This table holds calculated values of maximum shift of a host atom and defect formation energy for 17 molybdenum vacancies. The calculations used r2SCAN and were run in VASP.

| crystal | crystal structure | defect | max. shift of a host atom (Å) | defect formation energy (eV) |
|---|---|---|---|---|
| TaWMo2C4 | P3m1 | Mo vacancy (site 2 of 2), cell of 31 atoms | 0.133 | 5.731 |
| TaMoC2 | P-6m2 | Mo vacancy, cell of 35 atoms | 0.200 | 5.654 |
| TaNbMo2C2 | P3m1 | Mo vacancy (site 2 of 2), cell of 23 atoms | 0.094 | 4.007 |
| W3Mo2Si10 | C2/m | Mo vacancy, cell of 29 atoms | 0.081 | 3.904 |
| WMoSi4 | Cmmm | Mo vacancy, cell of 35 atoms | 0.070 | 3.895 |
| TiNbMoSi6 | P2 | Mo vacancy, cell of 35 atoms | 0.141 | 3.797 |
| W2Mo2Si5Ge3 | Pm | Mo vacancy (next to 5 Ge and 5 Si), cell of 23 atoms | 0.108 | 3.127 |
| AlMoB | Cmcm | Mo vacancy, cell of 29 atoms | 0.185 | 2.843 |
| MoSi4C5 | P3m1 | Mo vacancy, cell of 39 atoms | 0.157 | 2.475 |
| ReMo3 | P4/mmm | Mo vacancy (next to 4 Mo and 4 Re), cell of 31 atoms | 0.046 | 2.393 |
| MoSi3C4 | P3m1 | Mo vacancy, cell of 31 atoms | 0.167 | 2.382 |
| Ag3Ir3W4Mo2 | Pm | Mo vacancy (next to 4 Ag, 4 Ir, 1 Mo and 3 W), cell of 23 atoms | 0.127 | 1.718 |
| Ta2Mo2CN3 | P3m1 | Mo vacancy (next to 6 N), cell of 31 atoms | 0.158 | 1.365 |
| RuMoN2 | P6_3/mmc | Mo vacancy, cell of 31 atoms | 0.498 | 0.667 |
| TaWMo2N4 | P2/m | Mo vacancy (site 1 of 2), cell of 31 atoms | 0.108 | 0.222 |
| MoAs | P6_3/mmc | Mo vacancy (site 2 of 2), cell of 31 atoms | 0.076 | 0.120 |
| W2MoN3 | R32 | Mo vacancy, cell of 23 atoms | 0.065 | -2.016 |

- We find no clear link between the defect formation energy and the maximum shift of a host atom for this set of crystals.
- The mean defect formation energy is 0.060 eV for the 4 crystals that contain nitrogen and 3.234 eV for the remaining ones.
- No crystal in the table exceeds the defect formation energy of the Mo vacancy in TaWMo2C4, and none falls below that of the Mo vacancy in W2MoN3.

The defects are neutral, and their energies are for atoms exchanged with the pure elements.